Substitution energy and maximum gap near the Fermi level of point defects in crystals that contain fluorine

For 8 point defects in crystals that contain fluorine, the substitution energy and maximum gap near the Fermi level were calculated with r2SCAN, using VASP. The results are given in the following table.

```
crystal   crystal structure                      defect  substitution energy (eV)  max. gap near the Fermi level (eV)
LaLuF6                 P2/m  Hf-doped, cell of 32 atoms                      3.59                               6.461
Rb2NaYF6              Fm-3m  Sc-doped, cell of 40 atoms                      0.11                               7.707
SrF2               fluorite  Ag-doped, cell of 24 atoms                      9.45                               4.865
PbF2               fluorite  Ba-doped, cell of 24 atoms                     -4.81                               5.125
AgAuF4               I4/mcm  Pb-doped, cell of 24 atoms                     -2.69                               1.496
NaBiF4                 R-3m  Cd-doped, cell of 24 atoms                      2.26                               5.137
KIF4                 I4/mcm  Se-doped, cell of 24 atoms                      0.25                               1.995
CdSnF6                  R-3  Ga-doped, cell of 32 atoms                      0.73                               4.169
```

The maximum gap near the Fermi level ranged from 1.496 eV for Pb-doped AgAuF4 to 7.707 eV for Sc-doped Rb2NaYF6. The maximum gap near the Fermi level did not follow the substitution energy in any recognizable way among these crystals.

Only neutral defects were considered, and the pure elements served as the reservoir for exchanged atoms.